Covered here: 7 crystals that contain cobalt, each with its density of states near the Fermi level, elastic constant C33 and Young's modulus as calculated by r2SCAN in the unnamed code.

```
crystal              DOS within 0.2 eV of the Fermi level (states/eV per atom)  C33 (GPa)  Young's modulus (GPa)
TiTaCo6 (P-6m2)                                                          0.835      485.8                  325.8
CoPtH6 (R-3)                                                             0.072      116.0                   87.0
Al3CoCu (P3m1)                                                           0.248      302.2                  228.3
Al4Co2RhRu (I4/mmm)                                                      0.240      379.5                  333.6
TiCo6W (P-6m2)                                                           0.776      537.5                  368.2
TiNbCo6 (P-6m2)                                                          0.820      476.3                  319.4
Ti3Co4Rh (R-3m)                                                          0.704      331.3                  168.7
```

- Across the table, elastic constant C33 mostly increases along with density of states near the Fermi level, so a higher density of states near the Fermi level tends to mean a higher elastic constant C33.
- Consider TiTaCo6 and TiCo6W. Although the density of states near the Fermi level of TiTaCo6 is higher (0.835 states/eV per atom against 0.776 states/eV per atom), its elastic constant C33 is lower: 485.8 GPa against 537.5 GPa.
- Among all entries, TiTaCo6 shows the highest density of states near the Fermi level (0.835 states/eV per atom) and CoPtH6 the lowest (0.072 states/eV per atom).
- Averaged over the 4 crystals that contain titanium, the density of states near the Fermi level is 0.784 states/eV per atom. For the rest, it is 0.187 states/eV per atom.